Using PBEsol as implemented in SIESTA 5.4.2, the maximum atomic spin moment and mean nearest-neighbour distance were calculated for 8 single layers that contain sulfur. The results are shown below.

```
crystal,max. spin moment of an atom (μB),mean nearest-neighbour distance (Å)
Zr2V2Se5S3,1.2,2.49
ZrHfV2Se5S3,1.2,2.49
Hf2V2Se5S3,1.2,2.49
VSeS,1.0,2.40
VS2,0.8,2.35
CrS2,2.4,2.33
CrWSn2S8,1.5,2.29
NiPS3,1.1,2.13
```

The mean nearest-neighbour distance does not follow the maximum atomic spin moment in any clear way for these crystals. Of the crystals in the table, CrS2 has the largest maximum atomic spin moment, 2.4 μB, and VS2 the smallest, 0.8 μB.